Computed effective hole mass and formation energy of crystals of space group C2/c

The effective hole mass and formation energy shown here for 12 crystals of space group C2/c were obtained by calculation, with PBE as the method and VASP as the program.

| crystal | hole mass (mₑ) | formation energy (eV/atom) |
|---|---|---|
| Zn3As2O8 | 5.1 | -1.36 |
| Nb2O5 | 4.2 | -2.70 |
| NaAlSi2O6 | 2.7 | -2.75 |
| MgGeO3 | 2.1 | -2.15 |
| InAuS3 | 2.0 | -0.21 |
| Rb3GaP2 | 1.8 | -0.37 |
| NaLiSi2 | 1.0 | 0.25 |
| GaAuS3 | 0.8 | -0.17 |
| AlTlH4 | 0.5 | 0.11 |
| Zn2As3I | 0.5 | -0.25 |
| TaBiSe4 | 0.4 | -0.48 |
| Si5Sn3 | 0.2 | 0.11 |

There is an inverse tendency here: a larger effective hole mass usually comes with a lower formation energy. NaLiSi2 does not fit this tendency: its effective hole mass is larger than that of TaBiSe4 (1.0 mₑ against 0.4 mₑ), yet its formation energy is higher (0.25 eV/atom against -0.48 eV/atom). Averaged over the 4 crystals that contain oxygen, the formation energy comes to -2.24 eV/atom. For the remaining crystals the mean is -0.13 eV/atom. The formation energy spans from -2.75 eV/atom for NaAlSi2O6 up to 0.25 eV/atom for NaLiSi2.